# Table of band gaps, crystals that contain gallium

Calculation setup: BLYP, code SIESTA. The table gives band gaps for 20 crystals that contain gallium. Geometries come from an earlier relaxation with PBEsol. The mean atomic mass is not a calculated result. It follows directly from the formula.

| crystal | structure | mean atomic mass (u) | band gap (eV) |
|---|---|---|---|
| GaMo2C | P6_3/mmc | 68 | 0.000 |
| Al2Ga4SbP2N3 | Pm | 47 | 0.000 |
| Ga3SbAsP | P3m1 | 73 | 0.000 |
| Hf3Ti2Ga3 | P6_3/mcm | 105 | 0.000 |
| ScGaGeTe4 | I-4m2 | 100 | 0.000 |
| GaIn5As5P | P3m1 | 87 | 0.000 |
| ScGaCuO4 | R3m | 35 | 0.000 |
| GaInSe2 | I222 | 86 | 0.000 |
| Sc3Ga2N5 | I4/mmm | 34 | 0.495 |
| AlGaInN3 | P3m1 | 42 | 0.733 |
| AlGa3In2N6 | Cm | 46 | 0.864 |
| GaAlAs2 | R3m | 62 | 0.872 |
| GaAlAs2 | P-4m2 | 62 | 1.088 |
| NaGaSe2 | I4/mcm | 63 | 1.565 |
| GaInO3 | R32 | 47 | 1.649 |
| GaAlP2 | P-4m2 | 40 | 1.723 |
| ScZnGaO4 | R3m | 35 | 2.614 |
| Zn2AlGa3O8 | R-3m | 35 | 3.017 |
| MgScGaO4 | R3m | 29 | 3.360 |
| AlGaO3 | R3c | 29 | 3.958 |

Crystals with a larger band gap tend to have a lower mean atomic mass, though not without exceptions. The tendency breaks for NaGaSe2 and ScGaCuO4. Although the band gap of NaGaSe2 (1.565 eV) is larger than that of ScGaCuO4 (0.000 eV), the mean atomic mass of NaGaSe2 (63 u) is higher than that of ScGaCuO4 (35 u).

Another case of this kind concerns GaInO3 and Sc3Ga2N5. Of the two, GaInO3 has the larger band gap, 1.649 eV as opposed to 0.495 eV, whereas its mean atomic mass is higher: 47 u against 34 u for Sc3Ga2N5. For the 6 entries that contain oxygen, the average band gap comes to 2.433 eV, and for the remainder to 0.524 eV.

Band gaps from BLYP are usually smaller than measured ones. Keep in mind that a calculation like this says nothing about whether each crystal can actually be made, and some are purely hypothetical.